**Table of minimum direct gap, effective electron mass and effective hole mass for crystals of space group Pm**

Please find below the minimum direct gap, effective electron mass and effective hole mass of 7 crystals of space group Pm, which I calculated with mBJ in VASP. The crystal structures had been relaxed beforehand with PBEsol.

```
crystal,minimum direct gap (eV),electron mass (mₑ),hole mass (mₑ)
Si2GeSnO8,4.0,0.389,1.72
AlGa2BN4,4.0,0.341,0.72
MgZn3Se4,3.0,0.212,0.50
ZnSnS2,1.9,0.379,0.55
ZnSnSe2,1.6,0.303,0.47
AlGa2BAs4,0.9,0.172,0.24
AlGa3SbAs3,0.7,0.094,0.19
```

The effective electron mass and the effective hole mass tend to rise together: crystals with a larger effective electron mass mostly show a larger effective hole mass. This does not hold for ZnSnS2 and AlGa2BN4. The effective electron mass of ZnSnS2 is larger, at 0.379 mₑ against 0.341 mₑ, but its effective hole mass is smaller, at 0.55 mₑ against 0.72 mₑ. Taking separately the 3 crystals that contain tin, I find a mean effective electron mass of 0.357 mₑ, compared with 0.205 mₑ for the other crystals.